Here we look at 10 crystals of space group C2/m that contain nitrogen. The table shows their minimum direct gap and effective electron mass. We calculated these values with PBE, using GPAW. Note the mean atomic mass in the table. It depends only on the formula and is not a calculation result.

```
crystal     minimum direct gap (eV)  electron mass (mₑ)  mean atomic mass (u)
SiGe4PbN8                       0.4               0.170                 45.56
ZrSiGe4N8                       0.7               0.184                 37.28
HfSiGe4N8                       0.9               0.184                 43.51
Sr2NbInN4                       1.0               0.356                 54.87
Sr2TaInN4                       1.1               0.334                 65.88
SiGe4SnN8                       1.2               0.185                 39.24
YSc2In2N5                       1.5               0.503                 47.85
Sc2Al2InN5                      1.6               0.542                 32.87
Sc3AlIn2N6                      1.9               0.581                 39.63
AlAuC2N4                        2.7               0.731                 38.00
```

There is a tendency in the table. Crystals with a larger effective electron mass generally show a larger minimum direct gap. It holds for most crystals, but not necessarily for all. Here is one exception. The effective electron mass of Sr2NbInN4 is 0.356 mₑ, and that of SiGe4SnN8 is 0.185 mₑ. So Sr2NbInN4 has the larger effective electron mass. But the minimum direct gap of Sr2NbInN4 is smaller: 1.0 eV, compared with 1.2 eV for SiGe4SnN8. The minimum direct gap is largest for AlAuC2N4. Its value is 2.7 eV. The minimum direct gap is smallest for SiGe4PbN8. Its value is 0.4 eV.